## Computed change in volume per atom and distance to the site's neighbours of point defects in crystals that contain phosphorus

The table below lists the change in volume per atom and distance to the site's neighbours of 9 point defects in crystals that contain phosphorus, calculated with PBEsol in the unnamed code.

| crystal | crystal structure | defect | change in volume (%) | mean distance to neighbours (Å) |
|---|---|---|---|---|
| InP | wurtzite | 25% Sb | 8.45 | 2.75 |
| Li3P | P6_3/mmc | 25% Ge, +2% biaxial strain in the (0001) plane | 2.33 | 2.73 |
| Al4AsP3 | Amm2 | Sn-doped, cell of 48 atoms | 1.54 | 2.60 |
| AlP | NiAs type | Si-doped, cell of 48 atoms | 0.54 | 2.56 |
| TaP | I4_1md | Sc-doped, cell of 36 atoms | 0.56 | 2.55 |
| MgSiP2 | I-42d | Ga-doped, cell of 64 atoms | 0.35 | 2.34 |
| FePS | P2_1/c | 12.5% Si | 0.62 | 2.29 |
| RuP2 | Pnnm | 25% Co | -2.68 | 2.29 |
| AlGaIn2P4 | Cm | 6.25% C | -3.42 | 2.08 |

The change in volume per atom ranges from -3.42 % for AlGaIn2P4 with 6.25% C to 8.45 % for InP with 25% Sb. Sorting the table by distance to the site's neighbours shows the change in volume per atom changing in the same direction in most cases, if not in all. Among the crystals that break the pattern are Si-doped AlP and FePS with 12.5% Si, where a larger distance to the site's neighbours for Si-doped AlP (2.56 Å against 2.29 Å) goes with a smaller change in volume per atom (0.54 % against 0.62 %). With a distance to the site's neighbours of 2.75 Å for InP with 25% Sb and 2.73 Å for Li3P with 25% Ge, the two are close in this respect, whereas the change in volume per atom is 8.45 % for InP with 25% Sb and 2.33 % for Li3P with 25% Ge.